The following table summarises calculated Fermi velocity and density of states near the Fermi level for 13 crystals that contain platinum, obtained with PBEsol in the unnamed plane-wave code. The mean atomic mass listed in the table is obtained from the formula, not from the calculations.

| crystal | structure | mean Fermi velocity (×10⁵ m/s) | mean atomic mass (u) | DOS within 0.2 eV of the Fermi level (states/eV per atom) |
|---|---|---|---|---|
| AlCuPt | P3m1 | 6.961 | 95.2 | 0.5 |
| Al2PtIr | Heusler | 5.084 | 110.3 | 0.6 |
| NbPt2 | I4/mmm | 4.661 | 161.0 | 0.5 |
| Y2ZnPt | P4/mmm | 4.557 | 109.6 | 0.6 |
| GdPt3 | Cu3Au type | 4.160 | 185.6 | 0.7 |
| CoPtIrRu | P4mm | 3.645 | 136.8 | 1.1 |
| CrPt | P4/mmm | 3.614 | 123.5 | 1.1 |
| TiPt | P2_1/m | 3.524 | 121.5 | 0.9 |
| CoCuPt2 | Pmmm | 3.445 | 128.2 | 0.9 |
| PdPt2 | I4/mmm | 3.426 | 165.5 | 1.9 |
| CoCuPtRu | P4mm | 3.157 | 104.7 | 0.9 |
| Cu2PtRh | I4/mmm | 2.542 | 106.3 | 1.5 |
| LaPtSn | half-Heusler | 1.742 | 150.9 | 1.8 |

On the whole, the density of states near the Fermi level runs against the Fermi velocity, with crystals of higher Fermi velocity mostly showing a lower density of states near the Fermi level. The trend does not hold for every pair. For CoPtIrRu the Fermi velocity is 3.645 ×10⁵ m/s, higher than the 3.445 ×10⁵ m/s of CoCuPt2, but the density of states near the Fermi level of CoPtIrRu is 1.1 states/eV per atom, which is higher than the 0.9 states/eV per atom found for CoCuPt2. CrPt and CoCuPtRu also go against the tendency. Although the Fermi velocity of CrPt is higher (3.614 ×10⁵ m/s compared with 3.157 ×10⁵ m/s for CoCuPtRu), its density of states near the Fermi level of 1.1 states/eV per atom is higher than the 0.9 states/eV per atom found for CoCuPtRu.